This table holds calculated values of the minimum direct gap, surface energy and ionisation energy for 8 films that contain indium. The calculations were done in the unnamed code at the r2SCAN+D3(BJ)-ATM level.

| crystal | crystal structure | film | minimum direct gap (eV) | surface energy (J/m²) | ionisation energy (eV) |
|---|---|---|---|---|---|
| In4AsP3(11-20) | P3m1 | 10.5 Å | 1.541 | 0.71 | 5.4 |
| ScInN2(110) | P4/mmm | 9.2 Å | 0.988 | 1.29 | 3.9 |
| AlInSbAs(11-20) | P3m1 | 15.3 Å | 1.008 | 0.63 | 5.1 |
| InN(10-10) | wurtzite | 9.2 Å | 0.464 | 1.57 | 5.2 |
| Y2ScInN4(010) | C2/m | 6.7 Å | 1.169 | 2.31 | 3.8 |
| ScIn2Cu3O6(010) | C2/m | 9.8 Å | 0.865 | 1.20 | 4.3 |
| Sc4InN5(110) | I4/mmm | 9.1 Å | 1.242 | 1.44 | 3.9 |
| Sc3InN4(110) | P4/mmm | 4.6 Å | 1.462 | 1.39 | 3.9 |

For the minimum direct gap, the two extremes are In4AsP3(11-20), at 1.541 eV, and InN(10-10), at 0.464 eV. In this table, the surface energy and the minimum direct gap show no clear relation to each other.